**Computed volume per atom, band gap and density across crystals of space group R3m that contain oxygen**

The calculations used PBEsol in VASP and cover 18 crystals of space group R3m that contain oxygen. For each, the table gives the volume per atom, band gap and density.

| crystal | volume per atom (Å³) | band gap (eV) | density (g/cm³) |
|---|---|---|---|
| CsRb7O4 | 30.598 | 0.538 | 3.60 |
| LaSbO3 | 20.352 | 3.432 | 5.04 |
| BaGeCO | 19.629 | 0.000 | 5.03 |
| SrZrO2 | 18.747 | 0.281 | 4.67 |
| HgO | 17.451 | 0.000 | 10.30 |
| GaInCd3O6 | 14.368 | 0.000 | 6.49 |
| SrZr2PbO6 | 14.367 | 3.572 | 6.63 |
| ZnHgO2 | 14.247 | 0.000 | 8.68 |
| CaHf2PbO6 | 13.858 | 3.618 | 8.39 |
| In2O3 | 13.457 | 0.512 | 6.85 |
| ZrTiGe2O6 | 13.109 | 2.371 | 4.82 |
| Sr3LaTa3O12 | 12.986 | 3.214 | 7.65 |
| Zn4SnO5 | 12.846 | 0.000 | 5.95 |
| Al2Cd3O6 | 12.479 | 0.000 | 5.89 |
| Ca2TiSnO6 | 12.385 | 3.052 | 4.60 |
| MnInO3 | 11.494 | 0.000 | 6.29 |
| ZrHf2NbO8 | 10.511 | 0.000 | 8.81 |
| MgZnAlGa3O8 | 10.196 | 3.125 | 5.28 |

For these crystals, knowing the volume per atom says little about the density. We compute the density from the mean atomic mass and the volume per atom. The mass in u is divided by the volume in Å³. The quotient, multiplied by 1.6605, is the density in g/cm³. ZrTiGe2O6 and Sr3LaTa3O12 match closely in volume per atom (13.109 Å³, 12.986 Å³) but not in density (4.82 g/cm³, 7.65 g/cm³). Calculations of this kind do not show whether all of these crystals can be made. Some of them exist only on paper.